The outward shift of the neighbours and maximum shift of a host atom of point defects in crystals that contain aluminium

In the following table I have gathered the outward shift of the neighbours and maximum shift of a host atom of 9 point defects in crystals that contain aluminium, which were obtained from PBEsol calculations carried out in VASP 6.6.1.

| crystal | crystal structure | defect | mean outward shift of neighbours (Å) | max. shift of a host atom (Å) |
|---|---|---|---|---|
| AlGaMo6 | Pm-3 | Al vacancy, cell of 31 atoms | 0.0 | 0.048 |
| AlGaInP3 | P3m1 | P-on-Al antisite, cell of 24 atoms | 0.0 | 0.196 |
| Al2In4Sb3As3 | P3m1 | In vacancy (site 3 of 4), cell of 35 atoms | −0.5 | 0.600 |
| Al2Ga3InN6 | P3m1 | Al vacancy (site 1 of 2), cell of 35 atoms | 0.3 | 0.312 |
| Al3Pd2 | C2/m | Pd vacancy, −1.5% biaxial strain in the (11-20) plane, cell of 29 atoms | 0.0 | 0.132 |
| AlN | wurtzite | N vacancy, cell of 35 atoms | 0.0 | 0.033 |
| InAlN2 | P3m1 | In vacancy (site 3 of 3), cell of 35 atoms | 0.1 | 0.244 |
| Al4CuRu | P4/mmm | Cu-on-Ru antisite, cell of 24 atoms | 0.0 | 0.032 |
| TiAl4Ni | Amm2 | Al-on-Ni antisite, cell of 36 atoms | 0.0 | 0.159 |

The maximum shift of a host atom does not follow the outward shift of the neighbours in any obvious pattern across this set of crystals. Among the 4 crystals that contain indium, the maximum shift of a host atom averages 0.338 Å, whereas the other crystals average 0.081 Å. At 0.600 Å, the maximum shift of a host atom of the In vacancy in Al2In4Sb3As3 is the largest in the table, whereas the Cu-on-Ru antisite in Al4CuRu has the smallest maximum shift of a host atom, with 0.032 Å.